**Films with (110) faces: ionisation energy and band gap**

This table covers 8 films with (110) faces. The ionisation energy and band gap shown for each were calculated with rSCAN, with GPAW as the code. All calculations start from structures relaxed with PBEsol.

```
crystal	crystal structure	film	ionisation energy (eV)	band gap (eV)
ZnSnAs2(110)	I-42d	6.2 Å	5.143	0.15
Na2Te(110)	antifluorite	10.2 Å	4.929	2.56
AlP(110)	zinc blende	5.8 Å	5.844	0.59
LiCl(110)	rock salt	9.0 Å	6.982	5.71
LiH(110)	rock salt	12.6 Å	4.539	3.41
Ge(110)	Ia-3	4.9 Å, H-capped	5.060	1.69
SiGe(110)	zinc blende	5.9 Å, H-capped	4.898	1.77
GaCuSe2(110)	I-42d	4.0 Å	5.792	2.11
```

For this set of crystals, knowing the band gap tells us little about the ionisation energy. For the ionisation energy, the range runs from 4.539 eV for LiH(110) up to 6.982 eV for LiCl(110).